Calculated mean nearest-neighbour distance and surface energy for films with (010) faces

We have now calculated the mean nearest-neighbour distance and surface energy for 20 films with (010) faces, using MACE-MPA-0 in MACE, and the results are collected in the table.

| crystal | crystal structure | film | mean nearest-neighbour distance (Å) | surface energy (J/m²) |
|---|---|---|---|---|
| Ge2Sb2Te5(010) | Cm | 12.0 Å | 2.818 | 0.1 |
| NbW4(010) | Fmmm | 9.0 Å | 2.725 | 3.1 |
| TiW(010) | Cmmm | 6.8 Å | 2.707 | 2.3 |
| Pd3Ir(010) | P2_1/m | 7.7 Å | 2.655 | 1.9 |
| MnMo(010) | Cmmm | 10.6 Å | 2.584 | 2.6 |
| Zr2NiP(010) | P2_1/m | 5.5 Å | 2.472 | 1.9 |
| Al3SbAsP(010) | Imm2 | 6.2 Å | 2.429 | 0.6 |
| TiNiSi(010) | Pnma | 3.6 Å | 2.358 | 2.3 |
| GaInS3(010) | Cm | 5.8 Å | 2.279 | 0.4 |
| Sr2CuO3(010) | Immm | 6.0 Å | 2.140 | 1.0 |
| In2O3(010) | Pbcn | 5.5 Å | 2.112 | 1.2 |
| BaAu2PbO4(010) | C2/m | 7.6 Å | 2.101 | 0.3 |
| ZrTiCrN3(010) | Imm2 | 4.4 Å | 2.084 | 1.3 |
| ZrHfO4(010) | Pc | 5.3 Å | 2.022 | 0.8 |
| LaTaO4(010) | P2/c | 11.3 Å | 1.995 | 0.6 |
| Ta2VCN2(010) | Amm2 | 17.8 Å | 1.988 | 2.7 |
| MgZnO2(010) | Pmc2_1 | 11.2 Å | 1.955 | 1.2 |
| ScTaO4(010) | P2/c | 5.7 Å | 1.928 | 0.7 |
| ScAl2GaN4(010) | Cm | 6.5 Å | 1.877 | 1.5 |
| ThTi2O6(010) | C2/m | 3.8 Å | 1.870 | 0.6 |

As far as this table goes, the surface energy and the mean nearest-neighbour distance look unrelated. Averaged over the 8 crystals that contain oxygen, the surface energy is 0.8 J/m². The other crystals average 1.7 J/m².